# Survey of maximum gap near the Fermi level and maximum atomic spin moment in point defects in crystals that contain oxygen

The table below lists the maximum gap near the Fermi level and maximum atomic spin moment of 7 point defects in crystals that contain oxygen, all calculated with LDA in SIESTA 5.4.2. Before these calculations, all structures had been relaxed with PBE.

| crystal | crystal structure | defect | max. gap near the Fermi level (eV) | max. spin moment of an atom (μB) |
|---|---|---|---|---|
| BaSr2MgGe2O8 | P-3m1 | N-doped, cell of 28 atoms | 2.601 | 0.74 |
| SnSiO4 | Cmmm | 12.5% N, +3% biaxial strain in the (010) plane | 0.307 | 0.73 |
| Ba2HfTiO6 | Amm2 | 8.33% N | 1.799 | 0.75 |
| AlInO3 | R3c | F interstitial, cell of 41 atoms | 2.084 | 0.16 |
| Mg2SnO4 | Imma | In-doped, cell of 28 atoms | 2.387 | 0.23 |
| ZrO2 | rutile | Zr vacancy, cell of 23 atoms | 3.102 | 0.69 |
| MgZn4O5 | Cm | Zn vacancy (site 3 of 4), cell of 29 atoms | 1.392 | 0.31 |

The maximum atomic spin moment does not follow the maximum gap near the Fermi level in any obvious way here.